Calculations with rMS-RPBEl in VASP provide the minimum direct gaps of the 10 crystals of three elements gathered in the table below. The geometries on which these values rest were obtained earlier by relaxation with HSE06. The mean atomic mass is listed alongside the calculated values, although it follows simply from the composition given by the formula.

```
crystal  structure  minimum direct gap (eV)  mean atomic mass (u)
MgZrO3         R-3                    5.020                  32.7
Ga2B3N5         Cm                    3.974                  24.2
ZrCdO3         R-3                    3.654                  50.3
Hf2CN4       P-3m1                    2.860                  60.7
SrSnO3      I4/mcm                    2.231                  50.9
VInO4       I4_1/a                    2.096                  38.3
CdZnS2       I-42d                    1.876                  60.5
ScInS2    P6_3/mmc                    1.742                  56.0
SrW2O6        C2/m                    1.517                  61.3
Ag2SeO4       Fddd                    1.015                  51.2
```

The minimum direct gaps range from 1.015 eV for Ag2SeO4 up to 5.020 eV for MgZrO3. The mean atomic mass and the minimum direct gap tend to run in opposite directions: where the mean atomic mass is higher, the minimum direct gap is mostly smaller.

The tendency does not hold everywhere. Compared with Ag2SeO4, Hf2CN4 has the higher mean atomic mass (60.7 u against 51.2 u) but a minimum direct gap that is larger, 2.860 eV against 1.015 eV. A similar mean atomic mass does not imply a similar minimum direct gap, as ZrCdO3 and Ag2SeO4 show: their mean atomic masses of 50.3 u and 51.2 u nearly coincide, while their minimum direct gaps are 3.654 eV and 1.015 eV.